### Point defects in crystals that contain selenium and their calculated maximum shift of a host atom and gap between filled and empty levels

Listed here are 11 point defects in crystals that contain selenium together with their maximum shift of a host atom and gap between filled and empty levels, which were computed with PBE using GPAW.

```
crystal,crystal structure,defect,max. shift of a host atom (Å),gap between filled and empty levels (eV)
BiSb3Te4Se2,–,"Se vacancy (next to 2 Bi and 4 Sb), sheet, cell of 19 atoms",0.255,0.3
CsAuSe,Cmcm,"Cs vacancy, cell of 23 atoms",0.571,0.0
BaAg2Se2,I4/mmm,"Ag interstitial, cell of 26 atoms",2.279,0.0
SnSe,rock salt,"O interstitial, cell of 33 atoms",0.388,0.0
GaCuSeS,I2_12_12_1,"S-on-Se antisite, cell of 32 atoms",0.156,0.3
ZrHf2Se3S3,–,"S vacancy (next to 1 Hf and 2 Zr), sheet, cell of 26 atoms",0.345,0.0
TaMoSe2S2,–,"Mo-on-Se antisite, sheet, cell of 36 atoms",0.343,0.0
Al2SeS,Pmn2_1,"Se-on-S antisite, cell of 32 atoms",0.106,1.8
PtSe2,–,"Se vacancy, sheet, cell of 35 atoms",0.067,0.6
PbSe,rock salt,"F interstitial, cell of 33 atoms",0.276,0.0
Zn2TeSe,P3m1,"Zn vacancy (site 5 of 6), cell of 35 atoms",0.212,0.0
```

Of all the crystals in the table, the Ag interstitial in BaAg2Se2 shows the largest maximum shift of a host atom (2.279 Å) and the Se vacancy in PtSe2 the smallest (0.067 Å). The maximum shift of a host atom and the gap between filled and empty levels tend to move in opposite directions: where the maximum shift of a host atom is larger, the gap between filled and empty levels is mostly smaller. The Se vacancy in BiSb3Te4Se2 and the Zn vacancy in Zn2TeSe go against this: the Se vacancy in BiSb3Te4Se2 has the larger maximum shift of a host atom of the two (0.255 Å against 0.212 Å), yet its gap between filled and empty levels is larger (0.3 eV against 0.0 eV).